This entry records formation energy and shear modulus of 10 crystals that contain arsenic. The values were calculated with PET-OMAD-S, using UPET.

| crystal | structure | formation energy (eV/atom) | shear modulus (GPa) |
|---|---|---|---|
| NaSrAs | half-Heusler | -0.8391 | 16 |
| Zr4As3N | Pm-3m | -1.0092 | 61 |
| Al3As2N | Cmc2_1 | -0.6642 | 48 |
| Al2SbAs | Cm | -0.2529 | 32 |
| In3BSb2As2 | Amm2 | 0.1441 | 22 |
| HfNb2MoAs4 | Pmm2 | -0.6971 | 90 |
| Li2CuAs | P6_3/mmc | -0.5126 | 38 |
| Sr3Zn6Sb3AsP2 | P31m | -0.5462 | 22 |
| WMoAs2P2 | Cm | -0.3306 | 102 |
| Ga4Sb3As | P-43m | -0.1565 | 30 |

No clear relation between formation energy and shear modulus was found in this table. The 4 crystals that contain antimony had a mean shear modulus of 26 GPa, the others one of 59 GPa. In shear modulus, the table spanned 16 GPa (NaSrAs) to 102 GPa (WMoAs2P2).